Using GPAW at the HSE06@PBE level, we obtain the band gap, electron affinity and ionisation energy for 15 films that contain silicon. The table below summarizes them. We take the crystal structures from relaxations carried out beforehand with PBE.

| crystal | crystal structure | film | band gap (eV) | electron affinity (eV) | ionisation energy (eV) |
|---|---|---|---|---|---|
| HfSiO4(110) | F-43m | 5.8 Å | 6.3 | 2.687 | 9.0 |
| Si2CN4(100) | Aea2 | 5.5 Å | 4.9 | 2.362 | 7.3 |
| SiO2(001) | P4_2/mnm | 6.7 Å | 4.3 | 4.111 | 8.4 |
| SiC(10-10) | wurtzite | 13.4 Å, H-capped | 3.6 | 1.901 | 5.5 |
| Si5Sn(11-20) | P3m1 | 4.0 Å, H-capped | 2.7 | 2.764 | 5.5 |
| ZnSiN2(11-20) | R3m | 4.6 Å | 2.3 | 4.257 | 6.5 |
| Si5Ge(100) | Imm2 | 5.8 Å, H-capped | 2.2 | 3.034 | 5.2 |
| Si3Ge(11-20) | R3m | 5.9 Å, H-capped | 2.2 | 3.050 | 5.2 |
| SiGe4(001) | C2/m | 11.0 Å, H-capped | 1.8 | 3.281 | 5.1 |
| Si3Sn(11-20) | R3m | 8.1 Å, H-capped | 1.8 | 3.259 | 5.0 |
| Si2SO3(100) | – | 8 Å, S at the surface | 1.7 | 3.271 | 5.0 |
| SiGe(100) | Pmma | 9.9 Å, H-capped | 1.7 | 3.192 | 4.9 |
| ZrSiC2(11-20) | R3m | 9.9 Å | 1.5 | 2.485 | 4.0 |
| HfSiC2(11-20) | R3m | 8.3 Å | 1.4 | 2.735 | 4.2 |
| Si2Ge(100) | C2/m | 17.7 Å, H-capped | 1.4 | 3.481 | 4.8 |

The electron affinity does not follow the band gap in any evident way here. The 4 crystals that contain carbon have a mean electron affinity of 2.371 eV, the others one of 3.308 eV.